**Elastic constant C11, basal-plane Drude plasma energy and electron–phonon coupling constant across crystals of space group P-3m1**

Each row is one of 14 crystals of space group P-3m1. The columns give elastic constant C11, basal-plane Drude plasma energy and electron–phonon coupling constant. Every value was calculated with PBEsol, using the unnamed code.

| crystal | C11 (GPa) | basal-plane Drude plasma energy (eV) | electron–phonon coupling λ |
|---|---|---|---|
| Y3Mg2Zn | 94.3 | 3.213 | 0.532 |
| In3Ir2 | 219.0 | 5.787 | 0.417 |
| InAuPd2 | 153.9 | 6.002 | 0.256 |
| Hf2TiC2N | 522.6 | 5.670 | 0.276 |
| ZrHf2C2N | 507.4 | 5.757 | 0.283 |
| CuAuGe2 | 134.2 | 8.204 | 0.763 |
| AlGa2Co2 | 256.0 | 4.888 | 0.329 |
| TiTaN2 | 559.4 | 5.426 | 0.504 |
| Y3Mg2Al | 110.4 | 3.070 | 0.411 |
| AuRhSn2 | 155.3 | 7.510 | 0.432 |
| NiPdSn2 | 160.6 | 7.734 | 0.341 |
| CdAg2Au | 156.4 | 7.779 | 0.207 |
| LaCd2Ge2 | 110.6 | 4.579 | 0.383 |
| Hf2TaC3 | 557.2 | 5.191 | 0.447 |

For elastic constant C11, TiTaN2 leads with 559.4 GPa. Y3Mg2Zn comes last with 94.3 GPa. There is no clear pattern between the electron–phonon coupling constant and the elastic constant C11 in this data. Mean elastic constant C11: 529.8 GPa for the 3 crystals that contain nitrogen, 191.6 GPa for all others.